The table below gives the maximum gap near the Fermi level and defect formation energy for 6 zirconium interstitials. All values were obtained from PBE calculations carried out in CP2K.

| crystal | crystal structure | defect | max. gap near the Fermi level (eV) | defect formation energy (eV) |
|---|---|---|---|---|
| Ca2ZrHfS6 | R3 | Zr interstitial, cell of 31 atoms | 0.92 | −1.021 |
| ZrHfTi2O8 | Pmm2 | Zr interstitial, cell of 25 atoms | 2.03 | 1.445 |
| ZrTiPb2O6 | P4mm | Zr interstitial, cell of 31 atoms | 1.42 | 2.522 |
| Zr3HfO8 | Amm2 | Zr interstitial, cell of 25 atoms | 2.05 | 3.639 |
| ZrO2 | Pbcn | Zr interstitial, cell of 25 atoms | 2.68 | 3.885 |
| ZrHf3O8 | Amm2 | Zr interstitial, cell of 25 atoms | 2.18 | 4.342 |

Among the crystals considered, the Zr interstitial in ZrO2 has the largest maximum gap near the Fermi level (2.68 eV), whereas the Zr interstitial in Ca2ZrHfS6 has the smallest maximum gap near the Fermi level (0.92 eV). The defect formation energy and the maximum gap near the Fermi level are positively correlated: where the defect formation energy is higher, the maximum gap near the Fermi level is usually larger too. This trend is not without exceptions. The Zr interstitial in ZrTiPb2O6 has a higher defect formation energy than the Zr interstitial in ZrHfTi2O8 (2.522 eV against 1.445 eV), yet its maximum gap near the Fermi level is smaller (1.42 eV against 2.03 eV). Defect energies are reported for neutral defects, taking the pure elements as the source and sink of exchanged atoms.